I run MACE-MPA-0+D3(BJ) calculations in MACE for 9 crystals of space group P2_1/m, and the table shows the resulting density and volume per atom. The column with the mean atomic mass needs no calculation beyond the formula.

| crystal | density (g/cm³) | volume per atom (Å³) | mean atomic mass (u) |
|---|---|---|---|
| W2Se3S | 8.818 | 20.0 | 106 |
| W2SeS3 | 8.162 | 18.4 | 90 |
| ZrTiSe4 | 5.899 | 21.3 | 76 |
| CdSnO2 | 6.492 | 16.8 | 66 |
| LuAlO3 | 7.400 | 11.2 | 50 |
| BaCSNCl | 3.246 | 23.6 | 46 |
| ZrTiS4 | 3.992 | 18.5 | 45 |
| ZrTiO4 | 5.110 | 11.0 | 34 |
| ScHO2 | 3.562 | 9.1 | 19 |

Crystals with a higher density mostly have a higher mean atomic mass as well, though not without exception. LuAlO3 and ZrTiSe4 go against this: LuAlO3 has the higher density (7.400 g/cm³ against 5.899 g/cm³), yet its mean atomic mass is lower, 50 u against 76 u. The lower density of ZrTiSe4 comes from the room its atoms take up. They occupy 21.3 Å³ each, while those of LuAlO3 occupy 11.2 Å³, and this more than offsets the heavier atoms of ZrTiSe4. The series ZrTiO4 5.110 g/cm³, ZrTiS4 3.992 g/cm³, ZrTiSe4 5.899 g/cm³ changes one element down a group, yet the density goes up at some steps and down at others. The crystals that contain selenium (3 of them) have a mean density of 7.626 g/cm³, the others one of 4.967 g/cm³.